The following 10 crystals that contain aluminium are shown with band gaps. The calculations used r2SCAN and were run in GPAW. All calculations start from structures relaxed with PBEsol. The mean atomic mass is not a calculated result. It follows from the formula.

```
crystal	band gap (eV)	mean atomic mass (u)
AlP (P6_3/mmc)	0.000	28.98
AlGaIn2Sb4 (Cm)	0.390	101.67
Al3AsP2 (P3m1)	1.690	36.30
AlNi2Cu2IrMo2 (Pmmm)	0.000	81.95
Al2AsN (P-4m2)	0.000	35.72
Al3Ag (Cmmm)	0.000	47.20
Ga3AlN4 (Pm)	3.016	36.52
AlCoCuIr (F-43m)	0.000	85.42
LuAlO3 (P3m1)	3.416	49.99
Al3P2N (P3m1)	0.512	26.15
```

Knowing the mean atomic mass of a crystal here says little about its band gap. Compare Al3AsP2 and Al2AsN. Their mean atomic mass is almost equal (36.30 u and 35.72 u), but their band gap is not (1.690 eV and 0.000 eV).